## Table of band gaps for crystals of three elements

We calculated the band gaps of 11 crystals of three elements with PBEsol0. The calculations were run in the unnamed code, and the results are collected in the table below. All structures were first relaxed with PBE. Only then were the listed properties calculated, with a different method. The mean atomic mass needs no calculation of this kind, since it is fixed by the formula of each crystal.

```
crystal    structure  mean atomic mass (u)  band gap (eV)
Cs5Ca2As3     I4/mmm                  96.9          1.201
In3AsP2        I-4m2                  80.2          1.253
Al5Sb2As3        R3m                  60.3          1.796
Ga3InP4         Amm2                  56.0          2.343
Li2MoF6     P4_2/mnm                  24.9          2.905
In2MoO6     P4_2/mnm                  46.8          2.918
Hf3SnO8       P4/mmm                  65.2          3.664
TaVO5         Pmn2_1                  44.6          3.923
HfTiO4          P2/c                  48.4          5.564
Li2MnF6     P4_2/mnm                  20.3          5.793
YAlO3           Imma                  32.8          6.703
```

The band gap ranges from 1.201 eV for Cs5Ca2As3 to 6.703 eV for YAlO3. Broadly, the band gap moves against the mean atomic mass: a higher mean atomic mass mostly goes with a smaller band gap. HfTiO4 and Li2MoF6 show an exception. The mean atomic mass is higher for HfTiO4 (48.4 u, against 24.9 u for Li2MoF6), yet the band gap of HfTiO4 is larger: 5.564 eV against 2.905 eV. Averaged over the 3 crystals that contain arsenic, the band gap is 1.417 eV, compared with 4.227 eV for the rest.